Computed defect formation energy and gap between filled and empty levels for oxygen interstitials

We report the calculated defect formation energy and gap between filled and empty levels of 15 oxygen interstitials. All values come from r2SCAN runs in the unnamed code.

```
crystal      crystal structure                            defect  defect formation energy (eV)  gap between filled and empty levels (eV)
MgO                  rock salt  O interstitial, cell of 55 atoms                          8.77                                       5.1
BPO4                       I-4  O interstitial, cell of 49 atoms                          2.87                                       5.6
La2O3                     Ia-3  O interstitial, cell of 41 atoms                          6.43                                       3.8
Al2Ga2GeO8                C2/m  O interstitial, cell of 40 atoms                          2.65                                       3.6
Si6Ge3Sn                  Imm2  O interstitial, cell of 31 atoms                         −3.09                                       0.3
Ga4CdO7                   C2/c  O interstitial, cell of 25 atoms                          1.71                                       2.7
InCuSe2                  P-4m2  O interstitial, cell of 33 atoms                         −0.03                                       0.1
Zn5Cd2Se2S5                R3m  O interstitial, cell of 43 atoms                          0.36                                       1.8
BaS2                      C2/c  O interstitial, cell of 25 atoms                         −1.13                                       1.7
YScTa2O8                    P2  O interstitial, cell of 25 atoms                          1.28                                       4.2
HfTiO4                  Pmc2_1  O interstitial, cell of 25 atoms                          0.71                                       3.3
MgTiTa2O8                   P2  O interstitial, cell of 25 atoms                          2.02                                       2.9
KBe2BO3F2                  R32  O interstitial, cell of 37 atoms                          2.30                                       4.7
Cd5SeS4                    R3m  O interstitial, cell of 31 atoms                          0.13                                       1.1
ThSiO4                I4_1/amd  O interstitial, cell of 37 atoms                          1.63                                       5.0
```

Crystals with a higher defect formation energy tend to have a larger gap between filled and empty levels as well. Compared with the O interstitial in ThSiO4, the O interstitial in Al2Ga2GeO8 has a higher defect formation energy, 2.65 eV against 1.63 eV, and nevertheless a smaller gap between filled and empty levels, 3.6 eV against 5.0 eV. The 10 crystals that contain oxygen have a mean gap between filled and empty levels of 4.1 eV, the others one of 1.0 eV. With 5.6 eV, the O interstitial in BPO4 shows the largest gap between filled and empty levels. The O interstitial in InCuSe2 shows the smallest, with 0.1 eV. Each defect is neutral. The reference for exchanged atoms is the corresponding pure element.